## Results for crystals that contain iridium: densities

Listed below are the densities of 10 crystals that contain iridium, as calculated with PBE in VASP. The column with the mean atomic mass needs no calculation, since the formula alone determines it.

```
crystal           structure  density (g/cm³)  mean atomic mass (u)
Na4IrO4                I4/m              4.6                 38.69
Al3CuIr                P3m1              7.2                 67.34
Mn6NiIr               P-6m2             10.7                 72.57
ZrIrSi2              Pmn2_1              9.0                 84.90
Fe2NiIr                P3m1             12.0                 90.65
FeNi2Ir                Pmm2             12.5                 91.36
Mn2PdIr              P4/mmm             11.6                102.13
IrRu11                 Pmm2             13.1                108.67
ZrTiTa2Ir4Si4            Pm             12.6                115.18
CuPtIr         half-Heusler             15.8                150.28
```

In most cases, the crystal with the higher mean atomic mass also has the higher density. This does not hold for ZrIrSi2 and Mn6NiIr. The mean atomic mass of ZrIrSi2 is higher (84.90 u against 72.57 u), but its density of 9.0 g/cm³ is lower than the 10.7 g/cm³ of Mn6NiIr. ZrIrSi2 is less dense than Mn6NiIr even though its atoms are heavier. This comes down to volume per atom alone, with 15.7 Å³ for ZrIrSi2 against 11.2 Å³ for Mn6NiIr. The density is highest for CuPtIr (15.8 g/cm³) and lowest for Na4IrO4 (4.6 g/cm³).